Table of effective hole mass and band gap for crystals that contain oxygen

The table below lists the effective hole mass and band gap of 9 crystals that contain oxygen, as calculated with SCAN in GPAW. Structural relaxation was carried out beforehand, with r2SCAN.

<table>
<tr><th>crystal</th><th>structure</th><th>hole mass (mₑ)</th><th>band gap (eV)</th></tr>
<tr><td>BaCaZr2O6</td><td>I-42m</td><td>1.36</td><td>4.27</td></tr>
<tr><td>ZrHf2O6</td><td>P-3m1</td><td>0.71</td><td>4.06</td></tr>
<tr><td>La2YTaO7</td><td>Cmmm</td><td>2.04</td><td>3.76</td></tr>
<tr><td>BaZr2PbO6</td><td>I-42m</td><td>1.23</td><td>3.66</td></tr>
<tr><td>YTaO4</td><td>Cmmm</td><td>2.31</td><td>3.14</td></tr>
<tr><td>La2ScTaO7</td><td>Cmmm</td><td>1.33</td><td>3.13</td></tr>
<tr><td>CaMg2CdO4</td><td>Cm</td><td>2.53</td><td>2.23</td></tr>
<tr><td>SiSn3O8</td><td>Immm</td><td>1.42</td><td>2.21</td></tr>
<tr><td>MgGeO2</td><td>R-3m</td><td>0.53</td><td>1.16</td></tr>
</table>

No clear connection between the band gap and the effective hole mass can be seen among these crystals. YTaO4 and La2ScTaO7 have nearly the same band gap (3.14 eV and 3.13 eV) but clearly different effective hole masses: 2.31 mₑ and 1.33 mₑ. These calculations do not determine whether every crystal listed can be made. Several exist only on paper.